**Table of minimum direct gaps for crystals that contain lanthanum**

For 7 crystals that contain lanthanum, we calculated the minimum direct gaps with r2SCANh, using the unnamed code. The results are collected in the table below. The crystal structures were relaxed beforehand with PBEsol, a different method from the one used for these values. The mean atomic mass is not a result of the calculations. It follows directly from the formula.

```
crystal    structure  mean atomic mass (u)  minimum direct gap (eV)
La2YScO6      P2_1/c                    51                     5.87
La2ScInO6     P2_1/c                    53                     5.85
LaAl2BiO6        R32                    50                     3.98
La2ScGaO6     P2_1/c                    49                     6.03
La3YO6          P3m1                    60                     5.24
LaIn2BiO6        R32                    67                     3.04
La2ScAlO6     P2_1/c                    45                     5.95
```

La2ScGaO6 has the largest minimum direct gap in the table, 6.03 eV, and LaIn2BiO6 the smallest, 3.04 eV. In most cases, the crystal with the higher mean atomic mass has the smaller minimum direct gap. Compare La2ScInO6 and LaAl2BiO6: La2ScInO6 has a higher mean atomic mass, 53 u against 50 u, and still its minimum direct gap of 5.85 eV is larger than the 3.98 eV of LaAl2BiO6. Averaged over the 4 crystals that contain scandium, the minimum direct gap is 5.92 eV. For the rest it is 4.09 eV. The series La2ScAlO6 5.95 eV, La2ScGaO6 6.03 eV, La2ScInO6 5.85 eV replaces one element by the next member of its group, and the minimum direct gap goes up and down along the way.